Table 1 lists the Fermi velocity, lattice parameter c and density of 10 crystals with the hcp structure. I calculated all values with LDA in Quantum ESPRESSO 7.5.

```
crystal  mean Fermi velocity (×10⁵ m/s)  c (Å)  density (g/cm³)
Os                                 8.09  4.290            23.06
Ir                                 5.63  4.384            23.00
Pt                                 3.65  4.661            21.85
Ta                                 5.41  5.058            17.04
Rh                                 4.30  4.305            12.84
Pd                                 2.62  4.526            12.39
Ag                                12.90  4.630            11.13
Cd                                14.56  5.492             9.38
La                                 3.83  5.932             7.00
Zr                                 3.50  5.091             6.95
```

I observe a general tendency for the density to be lower in crystals whose lattice parameter c is larger, with some exceptions. The trend breaks down for Pt relative to Rh. Its lattice parameter c is larger, at 4.661 Å against 4.305 Å, but its density is higher, at 21.85 g/cm³ against 12.84 g/cm³. The comparison of Ta with Pd runs against the tendency too: the lattice parameter c is larger for Ta (5.058 Å) than for Pd (4.526 Å), but the density of Ta (17.04 g/cm³) is higher than the 12.39 g/cm³ I calculate for Pd. The density ranges from 6.95 g/cm³ for Zr to 23.06 g/cm³ for Os.

Calculations with LDA usually underestimate volumes by a small amount, which leads to slightly overestimated densities.